# Calculated bulk modulus, mean nearest-neighbour distance and density across crystals with the zinc-blende structure

Using AFQMC in the unnamed code, we calculated the bulk modulus, mean nearest-neighbour distance and density of 12 crystals with the zinc-blende structure, and the results are listed below. The mean atomic mass is not a calculated result. It follows directly from the formula.

```json
[
  {"crystal": "BN", "bulk modulus (GPa)": 389.4, "mean nearest-neighbour distance (Å)": 1.56, "mean atomic mass (u)": 12, "density (g/cm³)": 3.510},
  {"crystal": "BeO", "bulk modulus (GPa)": 225.4, "mean nearest-neighbour distance (Å)": 1.65, "mean atomic mass (u)": 13, "density (g/cm³)": 2.991},
  {"crystal": "BP", "bulk modulus (GPa)": 169.6, "mean nearest-neighbour distance (Å)": 1.96, "mean atomic mass (u)": 21, "density (g/cm³)": 2.982},
  {"crystal": "ScN", "bulk modulus (GPa)": 144.0, "mean nearest-neighbour distance (Å)": 2.11, "mean atomic mass (u)": 29, "density (g/cm³)": 3.377},
  {"crystal": "MgO", "bulk modulus (GPa)": 131.8, "mean nearest-neighbour distance (Å)": 1.98, "mean atomic mass (u)": 20, "density (g/cm³)": 2.800},
  {"crystal": "GaAs", "bulk modulus (GPa)": 84.1, "mean nearest-neighbour distance (Å)": 2.45, "mean atomic mass (u)": 72, "density (g/cm³)": 5.317},
  {"crystal": "InP", "bulk modulus (GPa)": 76.9, "mean nearest-neighbour distance (Å)": 2.54, "mean atomic mass (u)": 73, "density (g/cm³)": 4.795},
  {"crystal": "GaSb", "bulk modulus (GPa)": 71.2, "mean nearest-neighbour distance (Å)": 2.63, "mean atomic mass (u)": 96, "density (g/cm³)": 5.656},
  {"crystal": "MgS", "bulk modulus (GPa)": 61.3, "mean nearest-neighbour distance (Å)": 2.45, "mean atomic mass (u)": 28, "density (g/cm³)": 2.076},
  {"crystal": "CdSe", "bulk modulus (GPa)": 57.9, "mean nearest-neighbour distance (Å)": 2.63, "mean atomic mass (u)": 96, "density (g/cm³)": 5.657},
  {"crystal": "MgSe", "bulk modulus (GPa)": 52.6, "mean nearest-neighbour distance (Å)": 2.57, "mean atomic mass (u)": 52, "density (g/cm³)": 3.292},
  {"crystal": "MgTe", "bulk modulus (GPa)": 39.5, "mean nearest-neighbour distance (Å)": 2.79, "mean atomic mass (u)": 76, "density (g/cm³)": 3.780}
]
```

There is a general tendency for the mean nearest-neighbour distance to be larger in crystals whose mean atomic mass is higher. Counterexample: GaSb, mean atomic mass 96 u, mean nearest-neighbour distance 2.63 Å, against MgTe, mean atomic mass 76 u, mean nearest-neighbour distance 2.79 Å. The mean atomic mass is higher for GaSb, the mean nearest-neighbour distance smaller. At the top end of the mean nearest-neighbour distance range sits MgTe with 2.79 Å, and at the bottom end sits BN with 1.56 Å. The series MgO 1.98 Å, MgS 2.45 Å, MgSe 2.57 Å, MgTe 2.79 Å swaps a single element for the next one down the same group, and the mean nearest-neighbour distance goes up each time.